# Net spin moment per atom and surface energy of films with (110) faces

The table below lists the net spin moment per atom and surface energy of 13 films with (110) faces, all calculated with PBE in SIESTA.

```
crystal        crystal structure    film  net moment per atom (μB)  surface energy (J/m²)
Fe(110)                      bcc   4.0 Å                      2.68                  2.679
Fe2Ni(110)                I4/mmm   7.0 Å                      2.06                  2.595
Fe2CoNi(110)              P4/mmm   8.2 Å                      2.04                  2.247
MnCo2Ni(110)                Pmm2   4.1 Å                      1.97                  2.318
FeRu(110)              CsCl type   6.3 Å                      1.66                  2.486
MnGa(110)                 P4/mmm  11.5 Å                      1.44                  1.409
FeCo2Ge(110)             Heusler   8.1 Å                      1.32                  1.809
FeCo2Si(110)             Heusler   6.0 Å                      1.24                  2.181
Ni2PdPt(110)                Pmmm   6.5 Å                      0.64                  1.862
NiPdPt2(110)                Pmmm   4.5 Å                      0.47                  1.708
CrCoIrPb(110)              F-43m   4.5 Å                      0.21                  0.900
ZrTi3VN5(110)               I4mm   4.3 Å                      0.07                  1.288
CoMoSi(110)         half-Heusler   9.8 Å                      0.00                  1.971
```

Of the crystals in the table, Fe(110) has the largest net spin moment per atom, at 2.68 μB, and CoMoSi(110) has the smallest, at 0.00 μB. Broadly speaking, where the net spin moment per atom is larger, the surface energy is higher as well. Compare MnGa(110) with CoMoSi(110). Although MnGa(110) has the larger net spin moment per atom of the two (1.44 μB and 0.00 μB), its surface energy of 1.409 J/m² is lower than the 1.971 J/m² of CoMoSi(110). If we pick out the 6 crystals that contain iron, their average net spin moment per atom is 1.83 μB. For the others, it is 0.69 μB.